Crystals of space group I4/mcm that contain cobalt: calculated lattice parameter a, elastic constant C13, longitudinal speed of sound and density

We calculated the lattice parameter a, elastic constant C13, longitudinal speed of sound and density of 7 crystals of space group I4/mcm that contain cobalt with PBEsol, using the unnamed code, and collect the results in the table below.

| crystal | a (Å) | C13 (GPa) | longitudinal speed of sound (km/s) | density (g/cm³) |
|---|---|---|---|---|
| Al5Co | 6.1961 | 72 | 7.09 | 3.52 |
| V2Co | 5.6086 | 148 | 6.62 | 7.29 |
| CoGe2 | 5.6925 | 84 | 5.58 | 8.35 |
| In2Co | 6.2303 | 11 | 3.63 | 8.75 |
| CoMo2 | 5.8769 | 195 | 6.60 | 10.20 |
| CoPb2 | 6.5562 | 58 | 3.26 | 13.01 |
| Ta2Co | 6.0593 | 159 | 4.78 | 15.47 |

A higher elastic constant C13 is, for most of the crystals, accompanied by a smaller lattice parameter a. For CoMo2 and V2Co the trend is reversed: CoMo2 has the higher elastic constant C13 of the two (195 GPa against 148 GPa), while its lattice parameter a is larger (5.8769 Å against 5.6086 Å). Values of the elastic constant C13 span the interval between 11 GPa, found for In2Co, and 195 GPa, found for CoMo2.